This memo reports minimum optical phonon frequency and elastic constant C12 for 9 crystals of space group I-4m2. All values come from PET-OMat-S calculations in UPET.

```
crystal,min. optical phonon at Γ (cm⁻¹),C12 (GPa)
Mg2HgTe2Se,30.54,21.53
Si4PbC5,105.58,22.94
Mg5TeSe4,42.41,24.30
Al2AgAsSe2,44.88,24.32
Mg3Se2S,69.61,27.63
CdCu2O3,89.17,106.55
MnFeCo2,196.16,114.89
TaAl2Ni,130.83,153.74
TaCoNiSi2,128.85,166.22
```

MnFeCo2 tops the table in minimum optical phonon frequency with 196.16 cm⁻¹. Mg2HgTe2Se sits at the bottom with 30.54 cm⁻¹. A higher elastic constant C12 usually goes with a higher minimum optical phonon frequency in this set. Compare Al2AgAsSe2 and Si4PbC5. The elastic constant C12 of Al2AgAsSe2 is higher, 24.32 GPa against 22.94 GPa, yet its minimum optical phonon frequency of 44.88 cm⁻¹ is lower than the 105.58 cm⁻¹ of Si4PbC5. Another exception involves TaCoNiSi2 and MnFeCo2. TaCoNiSi2 shows the higher elastic constant C12, 166.22 GPa versus 114.89 GPa, but its minimum optical phonon frequency of 128.85 cm⁻¹ is lower than the 196.16 cm⁻¹ of MnFeCo2. For the 4 crystals that contain selenium, the minimum optical phonon frequency averages 46.86 cm⁻¹. The rest average 130.12 cm⁻¹.